# Computed surface energy and electron affinity of films that contain bismuth

Calculations with PBEsol in Quantum ESPRESSO gave surface energy and electron affinity for 9 films that contain bismuth. The table collects the results.

| crystal | crystal structure | film | surface energy (J/m²) | electron affinity (eV) |
|---|---|---|---|---|
| GaInBi2(11-20) | P3m1 | 6.9 Å | 0.3 | 4.2 |
| GaInBiSb(11-20) | R3m | 9.1 Å | 0.4 | 4.0 |
| Bi2SeO2(101) | I4/mmm | 3.7 Å | 0.4 | 3.5 |
| BiSb3Te4Se2(010) | Cm | 6.3 Å | 0.4 | 4.6 |
| BiSb(11-20) | R3m | 11.1 Å | 0.5 | 4.3 |
| AlBBiAs(11-20) | R3m | 5.9 Å | 0.6 | 4.4 |
| BaLiBi(11-20) | P-6m2 | 9.7 Å | 0.6 | 2.7 |
| SrHfBiSb(11-20) | R3m | 8.5 Å | 0.8 | 3.7 |
| LiBiO3(11-20) | R-3c | 5.4 Å | 1.0 | 6.5 |

In this table the electron affinity and the surface energy show no clear relation. Of the crystals in the table, LiBiO3(11-20) has the largest electron affinity, at 6.5 eV. The smallest electron affinity belongs to BaLiBi(11-20), at 2.7 eV.